On the mean nearest-neighbour distance, density and formation energy of crystals that contain silicon

The following table gives the calculated mean nearest-neighbour distance, density and formation energy of 9 crystals that contain silicon. The calculations were carried out with PBE in VASP. Unlike the other quantities, the mean atomic mass follows from the formula and is not a calculated result.

| crystal | mean nearest-neighbour distance (Å) | density (g/cm³) | formation energy (eV/atom) | mean atomic mass (u) |
|---|---|---|---|---|
| HfMnIn2Si2 (P-3m1) | 2.7860 | 7.753 | 0.24 | 86.54 |
| ZnW6SiTe6 (P-6) | 2.8390 | 9.711 | 0.19 | 140.15 |
| Si6GeSn (P1) | 2.4021 | 3.321 | 0.08 | 44.98 |
| MgTlPtSi (P6_3mc) | 2.6885 | 8.097 | -0.32 | 112.96 |
| Zr2NbVSi4 (Pmmm) | 2.6466 | 5.585 | -0.37 | 54.83 |
| ZrTi2TaSi8 (C222) | 2.5753 | 5.488 | -0.52 | 49.38 |
| ZrSi2 (Fddd) | 2.6626 | 4.897 | -0.56 | 49.13 |
| TiPt3Si3Ge (Pm) | 2.4663 | 10.271 | -0.58 | 98.75 |
| ZrSi2SnO8 (P1) | 1.7399 | 2.852 | -2.52 | 32.84 |

- A tendency is seen for the mean nearest-neighbour distance to increase with the mean atomic mass: crystals with a higher mean atomic mass mostly show a larger mean nearest-neighbour distance.
- Comparison of TiPt3Si3Ge with ZrSi2 shows a departure from this pattern. The mean atomic mass of TiPt3Si3Ge is higher (98.75 u compared with 49.13 u), whereas its mean nearest-neighbour distance is smaller (2.4663 Å compared with 2.6626 Å).
- Of all entries, the mean nearest-neighbour distance of ZnW6SiTe6 is the largest, with 2.8390 Å. The mean nearest-neighbour distance of ZrSi2SnO8 is the smallest, with 1.7399 Å.